## Longitudinal speed of sound, entropy at 298 K and heat capacity at 300 K of crystals that contain titanium

For 17 crystals that contain titanium we calculated the longitudinal speed of sound, entropy at 298 K and heat capacity at 300 K with PBEsol, using VASP 6.6.1. The results are collected in the table below.

```
crystal      structure  longitudinal speed of sound (km/s)  entropy at 298 K (J/(K·mol of atoms))  isobaric heat capacity at 300 K (J/(K·mol of atoms))
TiH2            I4/mmm                                 6.9                                      9                                                     9
Ti2VB6            R-3m                                11.4                                      9                                                    15
TiSi3O8           Pmmm                                10.8                                     11                                                    16
TiO2            P2_1/c                                 8.5                                     14                                                    18
TiTaC2            R-3m                                 7.7                                     16                                                    18
ZrTi3O8           C222                                 7.8                                     18                                                    19
TiSi2             Cmcm                                 8.5                                     20                                                    21
TiSi2             Fddd                                 8.7                                     20                                                    22
TiCoSi            Pnma                                 7.6                                     23                                                    22
Ti4Fe3Re         Im-3m                                 6.4                                     26                                                    23
TiRu         CsCl type                                 6.7                                     26                                                    23
TiAlNi2        Heusler                                 6.5                                     29                                                    24
Ti4NiPt3Ge4      P-43m                                 5.3                                     29                                                    23
ZrTi2Os3         P-3m1                                 5.5                                     30                                                    23
HfTi3Ni4Sn4      P-43m                                 5.4                                     30                                                    23
Ti2Ag           I4/mmm                                 5.2                                     33                                                    24
TiCu              Pnma                                 5.4                                     33                                                    25
```

The highest longitudinal speed of sound in the table belongs to Ti2VB6, and the lowest longitudinal speed of sound belongs to Ti2Ag. The table shows an inverse tendency between longitudinal speed of sound and entropy at 298 K. A higher longitudinal speed of sound mostly comes with a lower entropy at 298 K. A counterexample: TiSi2 (Fddd) (longitudinal speed of sound 8.7 km/s, entropy at 298 K 20 J/(K·mol of atoms)) and TiH2 (longitudinal speed of sound 6.9 km/s, entropy at 298 K 9 J/(K·mol of atoms)). The longitudinal speed of sound of TiSi2 (Fddd) is higher, yet its entropy at 298 K is higher. For the 3 crystals that contain oxygen, the mean longitudinal speed of sound comes to 9.0 km/s. For all others it comes to 6.9 km/s.